### The minimum direct gaps of crystals of two elements from calculations

For 9 crystals of two elements, we compute the minimum direct gaps with r2SCAN+D3(BJ), using GPAW, and collect the results in the table below. Before these calculations, we relax the crystal structures with PBEsol. Unlike the other columns, the mean atomic mass is not a calculated result but follows from the formula.

| crystal | structure | mean atomic mass (u) | minimum direct gap (eV) |
|---|---|---|---|
| InAs | wurtzite | 95 | 0.18 |
| NaP3 | R-3m | 29 | 0.95 |
| CdSb2 | Pna2_1 | 119 | 0.97 |
| Mg3As2 | P-3m1 | 45 | 1.67 |
| BaO | P6_3/mmc | 77 | 2.58 |
| Li3Sb | Fm-3m | 36 | 3.16 |
| AlN | wurtzite | 20 | 4.91 |
| SiO2 | P6_222 | 20 | 6.47 |
| SiO2 | I4_1/amd | 20 | 7.83 |

- Of all the crystals here, SiO2 (I4_1/amd) shows the largest minimum direct gap, at 7.83 eV, while InAs shows the smallest minimum direct gap, at 0.18 eV.
- Crystals with a larger minimum direct gap tend to have a lower mean atomic mass.
- The trend breaks for BaO and NaP3. Although the minimum direct gap of BaO is larger (2.58 eV, compared with 0.95 eV for NaP3), the mean atomic mass of BaO is higher (77 u, compared with 29 u).
- Averaged over the 3 crystals that contain oxygen, the minimum direct gap is 5.63 eV. For the remaining crystals, the mean is 1.97 eV.